Crystals of space group Pmn2_1 that contain nitrogen and their lattice parameter c and lattice parameter b

We calculated the lattice parameter c and lattice parameter b of 7 crystals of space group Pmn2_1 that contain nitrogen with MACE-MPA-0+D3(BJ), using MACE, and the results are collected in the table. The column for mean atomic mass is determined by the formula alone, not by the calculations.

```
crystal  c (Å)  b (Å)  mean atomic mass (u)
InBN2    4.527  5.828                    38
GaInN2   5.423  5.911                    53
ScAlN2   4.624  6.038                    25
InAlN2   5.291  5.876                    42
Ga2PN    5.724  6.182                    46
AlBN2    4.512  5.019                    16
ScBN2    4.384  5.431                    21
```

- Of all the crystals listed, Ga2PN has the largest lattice parameter b (6.182 Å) and AlBN2 the smallest (5.019 Å).
- The lattice parameter b and the lattice parameter c tend to move together. A larger lattice parameter b usually comes with a larger lattice parameter c, but not in every case.
- ScAlN2 does not fit this tendency: its lattice parameter b is larger than that of GaInN2 (6.038 Å against 5.911 Å), yet its lattice parameter c is smaller (4.624 Å against 5.423 Å).
- The mean lattice parameter b is 5.426 Å for the 3 crystals that contain boron and 6.002 Å for all the others.